# Computed defect formation energy, maximum shift of a host atom and outward shift of the neighbours for molybdenum vacancies

This table lists the defect formation energy, maximum shift of a host atom and outward shift of the neighbours of 12 molybdenum vacancies, calculated with PET-OMat-S in UPET 0.3.1.

| crystal | crystal structure | defect | defect formation energy (eV) | max. shift of a host atom (Å) | mean outward shift of neighbours (Å) |
|---|---|---|---|---|---|
| CoRu2Mo | P4/mmm | Mo vacancy, cell of 31 atoms | 2.95 | 0.04 | 0.0 |
| Ti2Mo2CN | I-4m2 | Mo vacancy, cell of 29 atoms | 2.31 | 0.09 | 0.0 |
| Mo4Te6SeS | – | Mo vacancy (next to 2 Mo, 1 S and 5 Te), sheet, cell of 23 atoms | 1.75 | 0.49 | 0.0 |
| WMo2C3 | P-6m2 | Mo vacancy, cell of 23 atoms | 5.96 | 0.08 | 0.1 |
| CoMo15 | Pm-3m | Mo vacancy (site 1 of 4), cell of 31 atoms | 2.60 | 0.03 | 0.0 |
| Fe3Mo | P6_3/mmc | Mo vacancy, cell of 23 atoms | 3.05 | 0.07 | −0.1 |
| Cr2MoSi6 | C222 | Mo vacancy, cell of 35 atoms | 2.82 | 0.13 | −0.1 |
| Mo3Ge | Pm-3n | Mo vacancy, cell of 31 atoms | 1.87 | 0.11 | 0.0 |
| WMo3 | P4/mmm | Mo vacancy (next to 4 Mo and 4 W), cell of 31 atoms | 3.14 | 0.02 | 0.0 |
| WMoN2 | P3m1 | Mo vacancy (site 2 of 2), cell of 31 atoms | −0.27 | 0.10 | 0.0 |
| W2MoN3 | P3m1 | Mo vacancy (site 2 of 2), cell of 47 atoms | 1.74 | 0.14 | 0.0 |
| WMo2Se6 | – | Mo vacancy (site 1 of 2), sheet, cell of 26 atoms | 4.70 | 0.04 | 0.0 |

The defect formation energy and the maximum shift of a host atom mostly move in opposite directions, so a higher defect formation energy usually means a smaller maximum shift of a host atom. Not every pair fits. The defect formation energy of the Mo vacancy in WMo2C3 is higher than that of the Mo vacancy in CoMo15 (5.96 eV against 2.60 eV), and still the maximum shift of a host atom of the Mo vacancy in WMo2C3 is larger (0.08 Å against 0.03 Å).

The same happens with the Mo vacancy in Mo4Te6SeS and the Mo vacancy in WMoN2: the Mo vacancy in Mo4Te6SeS has the higher defect formation energy, 1.75 eV versus −0.27 eV, while its maximum shift of a host atom is larger, 0.49 Å versus 0.10 Å. Compare the Mo vacancy in Mo4Te6SeS and the Mo vacancy in W2MoN3: almost the same defect formation energy, at 1.75 eV and 1.74 eV, but a maximum shift of a host atom of 0.49 Å against 0.14 Å. At 0.49 Å, the maximum shift of a host atom of the Mo vacancy in Mo4Te6SeS is the largest maximum shift of a host atom here. The smallest maximum shift of a host atom is that of the Mo vacancy in WMo3, at 0.02 Å.